For 10 crystals of four elements we calculated Poisson's ratio and bulk modulus with SevenNet-0, using SevenNet 0.13.0, and collected the results in the table.

| crystal | Poisson's ratio | bulk modulus (GPa) |
|---|---|---|
| YAlIn2N4 (Cmmm) | 0.316 | 188.53 |
| Ca2TaSnO6 (P4/mmm) | 0.311 | 137.53 |
| Mn4Co8PbSb3 (Pm-3m) | 0.446 | 184.38 |
| SiGeSn2N4 (Pma2) | 0.286 | 89.28 |
| TaSn2BiO6 (R-3) | 0.349 | 74.29 |
| Hf2Ti2NbC5 (Imm2) | 0.267 | 263.94 |
| CaZn2CdO4 (Pm) | 0.378 | 81.47 |
| LiYRhSb (F-43m) | 0.407 | 110.53 |
| CoCuAuSn (Pmmm) | 0.432 | 119.90 |
| Ba2NaRuO6 (Fm-3m) | 0.301 | 76.56 |

In this table, the Poisson's ratio and the bulk modulus are not related in any clear way.